To get a feel for how such data can be read, we start from a table of 8 crystals of space group P-6m2. Their shear modulus and elastic constant C11 were calculated with MEAM in LAMMPS 22 Jul 2025.

| crystal | shear modulus (GPa) | C11 (GPa) |
|---|---|---|
| CrNi3 | 73.18 | 301.27 |
| Ti7V | 42.28 | 162.44 |
| Fe2CoNi | 70.11 | 291.32 |
| MnCo3 | 70.44 | 291.58 |
| Co5Cu | 79.78 | 317.22 |
| FeCo9 | 82.36 | 315.28 |
| Co5Pd3 | 74.81 | 325.89 |
| Al3Co | 36.90 | 170.58 |

Of all the crystals listed, FeCo9 has the highest shear modulus (82.36 GPa) and Al3Co the lowest (36.90 GPa). There is a clear trend between the elastic constant C11 and the shear modulus. On the whole, the crystals with a higher elastic constant C11 also show a higher shear modulus. An exception can be found in Co5Pd3 and FeCo9. With 325.89 GPa, Co5Pd3 has a higher elastic constant C11 than FeCo9 with 315.28 GPa, yet its shear modulus (74.81 GPa) is lower than the shear modulus of FeCo9 (82.36 GPa).